**Elastic constant C12, shear modulus and c-axis Drude plasma energy of crystals of space group P6/mmm**

The table gives elastic constant C12, shear modulus and c-axis Drude plasma energy for 11 crystals of space group P6/mmm, calculated with PBEsol in the unnamed code.

| crystal | C12 (GPa) | shear modulus (GPa) | c-axis Drude plasma energy (eV) |
|---|---|---|---|
| NaAu2 | 78.6 | 24.12 | 8.67 |
| Ni3AuSn2 | 121.8 | 53.08 | 6.18 |
| LaAg3B2 | 89.2 | 55.86 | 6.22 |
| SrPd5 | 86.6 | 57.24 | 5.44 |
| SrGa2Pt3 | 75.4 | 69.19 | 8.66 |
| LuB2 | 46.8 | 185.79 | 5.68 |
| TaB2 | 148.3 | 212.91 | 9.45 |
| NbB2 | 123.3 | 219.04 | 8.77 |
| HfB2 | 68.9 | 251.26 | 4.52 |
| VB2 | 125.5 | 256.59 | 6.71 |
| TiB2 | 71.6 | 269.30 | 3.36 |

TaB2 has the highest c-axis Drude plasma energy in the table, 9.45 eV. The lowest belongs to TiB2, with 3.36 eV. Where the c-axis Drude plasma energy is higher, the elastic constant C12 is mostly higher too. NaAu2 and Ni3AuSn2 go against this tendency. The c-axis Drude plasma energy of NaAu2 is 8.67 eV and that of Ni3AuSn2 is 6.18 eV, but the elastic constant C12 of NaAu2, 78.6 GPa, is lower than that of Ni3AuSn2, 121.8 GPa. SrGa2Pt3 and NbB2 have nearly the same c-axis Drude plasma energy, 8.66 eV and 8.77 eV, but clearly different elastic constants C12, 75.4 GPa and 123.3 GPa. In the series VB2 6.71 eV, NbB2 8.77 eV, TaB2 9.45 eV, one element moves down its group and the c-axis Drude plasma energy rises each time.